### Films that contain strontium compared by ionisation energy and mean nearest-neighbour distance

Using the unnamed code at the r2SCAN level, we computed the ionisation energy and mean nearest-neighbour distance of 9 films that contain strontium. The table collects these results.

| crystal | crystal structure | film | ionisation energy (eV) | mean nearest-neighbour distance (Å) |
|---|---|---|---|---|
| SrCaSb(100) | I4/mmm | 9.7 Å | 2.63 | 3.24 |
| SrZnO2(100) | Pnma | 14.5 Å | 5.14 | 2.06 |
| KSrCO3F(11-20) | P-6m2 | 10.5 Å | 5.71 | 1.82 |
| SrMg2As2(10-11) | P-3m1 | 6.8 Å | 4.01 | 2.72 |
| BaSr2MgO4(11-20) | – | 8 Å, Mg at the surface | 3.90 | 2.19 |
| BaSrSi4(110) | C222_1 | 13.3 Å | 3.39 | 2.65 |
| Sr2MgSb2(010) | Cmc2_1 | 8.8 Å | 3.23 | 3.01 |
| BaSrZn2S2O2(010) | Amm2 | 3.9 Å | 5.20 | 2.13 |
| SrCoGe2O6(001) | C2/c | 10.5 Å | 4.62 | 1.84 |

Of the crystals in the table, KSrCO3F(11-20) has the highest ionisation energy, 5.71 eV, and SrCaSb(100) has the lowest, 2.63 eV. Crystals with a higher ionisation energy mostly have a smaller mean nearest-neighbour distance, although this is a tendency rather than a strict rule.

The tendency does not hold for BaSrZn2S2O2(010) and SrCoGe2O6(001). The ionisation energy of BaSrZn2S2O2(010) is higher, 5.20 eV against 4.62 eV, but its mean nearest-neighbour distance, 2.13 Å, is larger than that of SrCoGe2O6(001), 1.84 Å. Averaged over the 5 crystals that contain oxygen, the ionisation energy is 4.91 eV. For the remaining crystals the average is 3.31 eV.